## Computed distance to the site's neighbours and change in volume per atom for a set of point defects in crystals that contain oxygen

Here the calculated distance to the site's neighbours and change in volume per atom are shown for 17 point defects in crystals that contain oxygen. The values come from MACE-MPA-0 calculations carried out in MACE.

```
crystal,crystal structure,defect,mean distance to neighbours (Å),change in volume (%)
ThSeO,P4/nmm,"As-doped, cell of 24 atoms",3.2815,0.33
TiO2,I4_1/amd,5% H,2.0338,0.46
Mg2ZnCdO4,R3m,"In-doped, cell of 32 atoms",2.3046,0.57
Au2O3,Fdd2,8.33% N,2.0024,0.69
SiGe3O8,Cmmm,"N-doped, cell of 24 atoms",1.8592,0.90
GeO2,rutile,"Li-doped, cell of 24 atoms",1.9984,1.23
Ta2O5,Pmmn,12.5% Hf,2.0771,1.32
ScNbSi2O8,I-4m2,"Ge-doped, cell of 36 atoms",1.7498,1.35
Ir3RuO8,Cmmm,12.5% F,2.1178,1.38
WO3,P4/nmm,25% Ta,1.9535,1.41
Nb3S2O2,Pm,25% P,2.4621,1.43
HfO2,rutile,25% N,2.1225,1.86
LaVO4,I4_1/amd,25% W,1.8244,1.90
Si3SnO8,C2/m,"B-doped, cell of 36 atoms",2.0263,3.77
InGaZnO4,R3m,"P-doped, cell of 28 atoms",2.3434,4.35
ZrO2,C2/m,25% Y,2.2988,5.86
Al2O3,C2/m,25% Ge,1.9446,8.09
```

There is no clear connection here between the change in volume per atom and the distance to the site's neighbours. The 3 crystals that contain silicon have a mean distance to the site's neighbours of 1.8784 Å, against 2.1975 Å for the rest. The largest distance to the site's neighbours in the table belongs to As-doped ThSeO (3.2815 Å), and the smallest to Ge-doped ScNbSi2O8 (1.7498 Å).